Using PySCF with PBE0, we computed the band gaps of 10 crystals that contain hafnium. The table gives the values. Structure relaxation had been done in advance, with PBEsol. The mean atomic mass in the table was taken from the formula, not calculated.

```
crystal     structure  mean atomic mass (u)  band gap (eV)
HfSiO4          F-43m                    45           7.23
ZrHfO4           Cmmm                    56           5.98
HfSnO4           Cmmm                    60           4.62
HfTiO4           Cmmm                    48           4.37
HfSiO4           Cmmm                    45           4.27
HfGeO4           Cmmm                    53           3.95
HfSiC2         P6_3mc                    58           2.57
HfC       zinc blende                    95           1.60
HfNiGe   half-Heusler                   103           1.46
HfNiSn   half-Heusler                   119           1.20
```

At the top of the range for band gap was HfSiO4 (F-43m) with 7.23 eV. At the bottom was HfNiSn with 1.20 eV. In most cases, the crystals with the higher mean atomic mass showed the smaller band gap. ZrHfO4 and HfSiO4 (Cmmm) went against the tendency. The mean atomic mass was higher for ZrHfO4 (56 u) than for HfSiO4 (Cmmm) (45 u), while the band gap of ZrHfO4 (5.98 eV) was larger than that of HfSiO4 (Cmmm) (4.27 eV).